The outward shift of the neighbours and maximum shift of a host atom shown in the table for 11 point defects in crystals that contain tin are not measured but computed, using GFN1-xTB as implemented in tblite 0.8.0.

\begin{tabular}{lrrrr}
\hline
crystal & crystal structure & defect & mean outward shift of neighbours (Å) & max. shift of a host atom (Å) \\
\hline
Si4SnC5 & R3m & C-on-Si antisite (site 4 of 4), cell of 30 atoms & -0.3 & 0.288 \\
Si3Ge2Sn & P3m1 & Ge-on-Si antisite (next to 1 Ge and 3 Sn), cell of 24 atoms & 0.1 & 0.100 \\
Si5Sn3 & R3m & Si vacancy (site 5 of 5), cell of 31 atoms & -0.6 & 0.772 \\
SiGe2Sn & P-4m2 & Sn vacancy, cell of 31 atoms & -0.3 & 0.358 \\
Si7Ge6Sn & R3m & Si vacancy (site 7 of 7), cell of 41 atoms & -0.2 & 0.191 \\
Si4GeSn3 & R3m & Sn-on-Si antisite (site 4 of 4), cell of 32 atoms & 0.2 & 0.425 \\
Si4Ge7Sn & P3m1 & Si-on-Ge antisite (site 4 of 7), cell of 48 atoms & 0.0 & 0.175 \\
Si14GeSn & P-4m2 & Si vacancy (site 1 of 4), cell of 63 atoms & -0.4 & 1.242 \\
Ge7Sn & Amm2 & Ge vacancy (site 2 of 5), cell of 31 atoms & -0.4 & 1.305 \\
GeSn & zinc blende & Sn-on-Ge antisite, cell of 32 atoms & 0.2 & 0.153 \\
Si3Ge4Sn & Cm & Sn vacancy, cell of 31 atoms & -0.3 & 0.358 \\
\hline
\end{tabular}

Crystals with a larger outward shift of the neighbours tend to have a smaller maximum shift of a host atom, although this is a tendency rather than a strict rule. Compare the Sn-on-Si antisite in Si4GeSn3 with the Si vacancy in Si7Ge6Sn: the Sn-on-Si antisite in Si4GeSn3 has the larger outward shift of the neighbours, 0.2 Å against -0.2 Å, while its maximum shift of a host atom of 0.425 Å is larger than the 0.191 Å of the Si vacancy in Si7Ge6Sn. The two ends of the table in maximum shift of a host atom are the Ge vacancy in Ge7Sn, with 1.305 Å, and the Ge-on-Si antisite in Si3Ge2Sn, with 0.100 Å, the former having the largest maximum shift of a host atom and the latter the smallest maximum shift of a host atom.